**Fluorine-doped crystals: change in volume per atom, distance to the site's neighbours and maximum gap near the Fermi level**

In VASP 6.6.1, with r2SCAN, the change in volume per atom, distance to the site's neighbours and maximum gap near the Fermi level were calculated for 12 fluorine-doped crystals, and the table reports the results.

| crystal | crystal structure | defect | change in volume (%) | mean distance to neighbours (Å) | max. gap near the Fermi level (eV) |
|---|---|---|---|---|---|
| CsH | CsCl type | F-doped, cell of 32 atoms | -1.258 | 3.249 | 3.214 |
| Na2PHO4 | P2_1 | F-doped, cell of 32 atoms | 5.512 | 1.666 | 5.065 |
| Ge3SnO8 | Cmmm | F-doped, cell of 24 atoms | 3.614 | 2.106 | 1.409 |
| BN | zinc blende | F-doped, cell of 32 atoms | 2.636 | 1.863 | 3.177 |
| MgSiO3 | R3c | F-doped, cell of 40 atoms | 3.851 | 2.052 | 3.774 |
| NaO | P-62m | F-doped, cell of 36 atoms | 0.773 | 2.274 | 2.142 |
| SrLi2Nb2O7 | Cmcm | F-doped, cell of 24 atoms | 0.850 | 2.140 | 2.275 |
| HfO2 | P4_2/nmc | F-doped, cell of 24 atoms | 0.346 | 2.123 | 5.093 |
| ZrO2 | P4_2/nmc | F-doped, cell of 24 atoms | 0.463 | 2.166 | 4.485 |
| WO3 | ReO3 type | F-doped, cell of 32 atoms | 0.385 | 2.002 | 0.850 |
| Mg3BN3 | P6_3/mmc | F-doped, cell of 42 atoms | 1.168 | 1.973 | 1.912 |
| Li3PO4 | Pmn2_1 | F-doped, cell of 32 atoms | 2.691 | 1.780 | 2.301 |

The largest change in volume per atom in the table belongs to F-doped Na2PHO4 (5.512 %), the smallest to F-doped CsH (-1.258 %). Where the change in volume per atom is larger, the distance to the site's neighbours is usually smaller. Compare F-doped Ge3SnO8 and F-doped Mg3BN3. Although the change in volume per atom of F-doped Ge3SnO8 is larger (3.614 % against 1.168 %), its distance to the site's neighbours (2.106 Å) is larger than the 1.973 Å of F-doped Mg3BN3. Another exception is F-doped MgSiO3 compared with F-doped BN. Although the change in volume per atom of F-doped MgSiO3 is larger (3.851 % versus 2.636 %), its distance to the site's neighbours (2.052 Å) is larger than that of F-doped BN (1.863 Å).